Table lists 17 films that contain arsenic with ionisation energy and surface energy, calculated with PBEsol in VASP 6.6.1.

```
crystal,crystal structure,film,ionisation energy (eV),surface energy (J/m²)
Ga2In3SbAs4(100),Imm2,6.4 Å,4.74,0.58
Ga2In3AsP4(010),Imm2,6.1 Å,4.94,0.76
Al3Ga2As5(11-20),R3m,8.0 Å,5.23,0.75
AlIn4Sb3As2(010),Cm,6.7 Å,4.81,0.53
Ga2AsN(100),Pmn2_1,3.6 Å,5.53,0.53
AlAs(110),zinc blende,14.1 Å,5.35,0.82
InBAs2(11-20),R3m,3.8 Å,5.33,0.23
Ga3Sb2As(110),Cmc2_1,8.3 Å,4.88,0.50
Ga2In2SbAs3(11-20),R3m,6.4 Å,4.88,0.58
AlGa2As2P(11-20),P3m1,7.9 Å,5.22,0.76
GaAlAs2(11-20),R3m,6.0 Å,5.20,0.80
Al4GaSbAs4(11-20),R3m,6.1 Å,5.13,0.76
GaIn2SbAs2(010),Cm,6.4 Å,4.79,0.54
AlIn2AsP2(11-20),P3m1,4.1 Å,5.51,0.55
InAs(110),zinc blende,6.4 Å,4.92,0.58
Al2Ga3Sb3As2(010),Cm,6.3 Å,4.92,0.66
Al5AsP2N2(11-20),R3m,7.1 Å,5.27,0.43
```

In this set, surface energy does not follow ionisation energy in any clear way. 7 crystals contain antimony. Their mean ionisation energy is 4.88 eV, against 5.25 eV for the rest.